### Table of densities of states near the Fermi level for crystals of space group P4mm

Calculated values only: densities of states near the Fermi level of 8 crystals of space group P4mm, obtained with GPAW at the PBEsol level. Before these calculations, all structures had been relaxed using LDA. The mean atomic mass is not a calculated result. It follows directly from the formula.

```
crystal    DOS within 0.2 eV of the Fermi level (states/eV per atom)  mean atomic mass (u)
Cu2Ag2PCl                                                       0.15                  68.2
TiCrRu2N2                                                       1.23                  55.0
Cu2Ag2PI                                                        0.13                  83.5
TiRu2WN2                                                        0.70                  77.0
TiFeCoRe                                                        1.24                  87.2
CuPt                                                            0.75                 129.3
TiRu2MoN2                                                       0.77                  62.3
HfTiRu2N2                                                       1.18                  76.1
```

For these entries, mean atomic mass and density of states near the Fermi level appear unrelated. The density of states near the Fermi level ranges from 0.13 states/eV per atom for Cu2Ag2PI to 1.24 states/eV per atom for TiFeCoRe.